Collected here are the minimum direct gaps of 10 crystals that contain selenium, as obtained from PBEsol+D3(BJ) calculations in GPAW. The crystal structures had been relaxed beforehand with HSE06+D3. No calculation is needed for the mean atomic mass, which is given by the formula.

```
crystal      structure  mean atomic mass (u)  minimum direct gap (eV)
H3SeC4          P2_1/c                    16                     2.57
Se2C              Pbcn                    57                     2.45
SiSe2        CdI2 type                    62                     1.20
GaSe             P-6m2                    74                     0.93
As2Se3            C2/m                    77                     0.58
InSe          P6_3/mmc                    97                     0.39
InSe             P-6m2                    97                     0.35
In2TeSe          P-3m1                   109                     0.19
HgSe              Pnma                   140                     1.43
Bi3SbTe4Se2         Pm                   142                     0.17
```

In most cases, a crystal with a larger minimum direct gap has a lower mean atomic mass. For HgSe and As2Se3 the tendency does not hold. With 1.43 eV, the minimum direct gap of HgSe is larger than the 0.58 eV of As2Se3, yet its mean atomic mass, 140 u, is higher than 77 u.

A mean minimum direct gap of 0.31 eV is found for the 3 crystals that contain indium, compared with 1.33 eV for the others. Among these crystals, the largest minimum direct gap belongs to H3SeC4 (2.57 eV) and the smallest minimum direct gap to Bi3SbTe4Se2 (0.17 eV).